We calculate the elastic constant C11, density, volume per atom and minimum optical phonon frequency of 17 crystals that contain zirconium. We use PET-OMat-S and run the calculations in UPET 0.3.1. The table below shows the results.

| crystal | C11 (GPa) | density (g/cm³) | volume per atom (Å³) | min. optical phonon at Γ (cm⁻¹) |
|---|---|---|---|---|
| Zr3Hf2Pb (P-6m2) | 152.85 | 9.831 | 23.59 | 34.6 |
| ZrHfIn6 (I4mm) | 126.80 | 8.676 | 22.93 | 50.3 |
| Zr2HfIn (Heusler) | 90.56 | 8.877 | 22.25 | 102.2 |
| Zr3Hf2Ga (P-6m2) | 153.60 | 8.785 | 22.06 | 40.6 |
| Zr3Ta2Al (R32) | 43.70 | 9.065 | 20.23 | 39.3 |
| ZrHfAs3Se (P4mm) | 170.06 | 8.139 | 19.50 | 89.0 |
| Zr2HfC (P6_3/mmc) | 226.99 | 8.373 | 18.49 | 42.2 |
| MgZr4AlC2 (P-6m2) | 208.45 | 5.021 | 18.20 | 49.4 |
| ZrHfAlFe (F-43m) | 116.36 | 8.595 | 17.03 | 73.3 |
| Zr5Si2C3 (R-3m) | 266.88 | 5.816 | 15.65 | 68.0 |
| Zr2TaC2 (P6_3/mmc) | 332.39 | 8.612 | 14.94 | −37.0 |
| PbZrO3 (cubic perovskite) | 292.89 | 7.839 | 14.68 | −128.4 |
| Zr5SiN8 (I-4) | 147.74 | 5.177 | 13.66 | 79.2 |
| ZrFe2O4 (spinel) | 179.77 | 5.044 | 12.55 | 132.3 |
| Zr3HfN4 (P4/mmm) | 405.36 | 8.780 | 12.01 | 115.1 |
| ZrNb2Mo3N6 (P3m1) | 366.29 | 8.258 | 10.87 | 79.8 |
| ZrTiMoN3 (P3m1) | 368.37 | 7.244 | 10.58 | 123.4 |

Crystals with a higher elastic constant C11 mostly have a smaller volume per atom. An exception is Zr2HfC against Zr5SiN8. Its elastic constant C11 is higher (226.99 GPa against 147.74 GPa), yet its volume per atom is larger (18.49 Å³ against 13.66 Å³). The elastic constant C11 of Zr3HfN4 is 405.36 GPa. This is the highest value here. The lowest value belongs to Zr3Ta2Al, at 43.70 GPa. The mean elastic constant C11 is 321.94 GPa for the 4 crystals that contain nitrogen and 181.64 GPa for all others.

In this table, a negative frequency marks an imaginary phonon mode. Such a mode means the structure is not stable in this form.